**Density, mean nearest-neighbour distance, effective electron mass and minimum direct gap of crystals of four elements**

Calculated values of the density, mean nearest-neighbour distance, effective electron mass and minimum direct gap are reported for 14 crystals of four elements. VASP 6.6.1 was used throughout, with PBEsol as the method.

```
crystal             density (g/cm³)  mean nearest-neighbour distance (Å)  electron mass (mₑ)  minimum direct gap (eV)
Sc5AlIn2N8 (P2)                 5.5                                 2.18               0.451                      1.3
MgZn2CdSe4 (Cm)                 4.9                                 2.49               0.105                      1.2
Be4PbSe4S (Imm2)                5.0                                 2.27               1.077                      0.9
AlGa3Cu4O8 (P-3m1)              6.0                                 1.88               0.551                      1.8
ScGa3In2N6 (P31m)               6.0                                 1.99               0.190                      1.5
Li2TaAsO6 (R-3)                 6.3                                 1.88               0.682                      3.2
MgAl4SnN6 (Cm)                  4.0                                 1.91               0.278                      2.4
Al3In2Sb2As3 (Cm)               4.7                                 2.54               0.051                      0.6
LaMg2TaN4 (I-4m2)               7.0                                 2.18               0.226                      0.5
La2ScInO6 (R3)                  6.5                                 2.15               0.672                      4.3
AlAg2BSe4 (I-4)                 5.5                                 2.25               0.126                      1.3
Al4Ga3InN8 (Cm)                 5.0                                 1.91               0.231                      2.1
Ca2HgC3N6 (C2/m)                3.9                                 1.53               1.318                      1.9
MgZnCdO3 (Imm2)                 5.2                                 2.02               0.173                      0.7
```

The lowest density is obtained for Ca2HgC3N6, with 3.9 g/cm³, and the highest for LaMg2TaN4, with 7.0 g/cm³. No consistent trend linking the effective electron mass to the density can be identified from the values listed. When the crystals are grouped, the 4 that contain oxygen show a mean density of 6.0 g/cm³, while the remainder show 5.2 g/cm³.